### Point defects in crystals that contain aluminium: calculated density of states near the Fermi level, distance to the site's neighbours and change in volume per atom

For 11 point defects in crystals that contain aluminium, the density of states near the Fermi level, distance to the site's neighbours and change in volume per atom given below were calculated with r2SCAN using VASP.

| crystal | crystal structure | defect | DOS within 0.4 eV of the Fermi level (states/eV per atom) | mean distance to neighbours (Å) | change in volume (%) |
|---|---|---|---|---|---|
| Cr2AlB2 | Cmmm | 10% V | 0.62 | 2.19 | 0.91 |
| HfAl2 | cubic Laves | 25% Au | 0.58 | 2.61 | 0.65 |
| ZrMn4Al8 | I4/mmm | 6.25% Ga | 0.55 | 2.83 | −0.02 |
| NbAlMoC | P-6m2 | 25% Cd | 0.50 | 3.09 | 2.51 |
| Al2Cu2Rh | R3m | 12.5% Si | 0.44 | 2.63 | −0.43 |
| Al5Ni | C2/m | 20% Ge, +4.5% biaxial strain in the (001) plane | 0.40 | 2.82 | 0.34 |
| ZrAl2 | P6_3/mmc | In-doped, cell of 36 atoms | 0.34 | 2.72 | 0.99 |
| AlCu | WC type | Co-doped, cell of 36 atoms | 0.20 | 2.64 | −0.78 |
| AlIn2Sb2As | P3m1 | Zn-doped, cell of 24 atoms | 0.14 | 2.63 | −0.89 |
| AlIn3PN3 | P3m1 | Ga-doped, cell of 32 atoms | 0.08 | 2.01 | −1.99 |
| AlGaAsN | R3m | S-doped, cell of 28 atoms | 0.07 | 2.35 | −0.43 |

Of all entries, Cr2AlB2 with 10% V has the highest density of states near the Fermi level (0.62 states/eV per atom) and S-doped AlGaAsN has the lowest (0.07 states/eV per atom). A higher density of states near the Fermi level tends to go with a larger change in volume per atom in this table. The tendency does not hold for ZrMn4Al8 with 6.25% Ga and In-doped ZrAl2. Although ZrMn4Al8 with 6.25% Ga has the higher density of states near the Fermi level, 0.55 states/eV per atom compared with 0.34 states/eV per atom, its change in volume per atom of −0.02 % is smaller than the 0.99 % of In-doped ZrAl2.